**Calculated heat capacity at 300 K, transverse speed of sound, Poisson's ratio and mean nearest-neighbour distance, crystals that contain sodium**

Below are heat capacity at 300 K, transverse speed of sound, Poisson's ratio and mean nearest-neighbour distance for 8 crystals that contain sodium. All numbers come from our own PET-OMAD-S calculations in UPET 0.3.1.

```
crystal               isobaric heat capacity at 300 K (J/(K·mol of atoms))  transverse speed of sound (km/s)  Poisson's ratio  mean nearest-neighbour distance (Å)
NaInSi (P4/nmm)                                                         25                               1.9            0.316                                2.871
NaLi2Rh3O6 (C2/m)                                                       20                               3.0            0.301                                2.075
NaLiNb2O6 (R3)                                                          20                               2.9            0.297                                1.963
Na2HgO2 (I4/mmm)                                                        23                               2.2            0.242                                2.117
NaLiS (half-Heusler)                                                    24                               2.6            0.378                                2.663
NaAg3Cl4 (Pm-3m)                                                        25                               1.5            0.396                                2.736
Na4BrCl3 (Pm-3m)                                                        26                               2.4            0.250                                2.850
Cs2NaYF6 (Fm-3m)                                                        24                               2.1            0.273                                2.386
```

The mean nearest-neighbour distance spans from 1.963 Å for NaLiNb2O6 to 2.871 Å for NaInSi. The heat capacity at 300 K and the mean nearest-neighbour distance tend to rise together here: a higher heat capacity at 300 K usually comes with a larger mean nearest-neighbour distance. Na4BrCl3 and NaInSi do not fit the tendency. With the higher heat capacity at 300 K (26 J/(K·mol of atoms) against 25 J/(K·mol of atoms)), Na4BrCl3 still has the smaller mean nearest-neighbour distance (2.850 Å against 2.871 Å).

The calculations say nothing about whether all these crystals can be made. Some exist only on paper.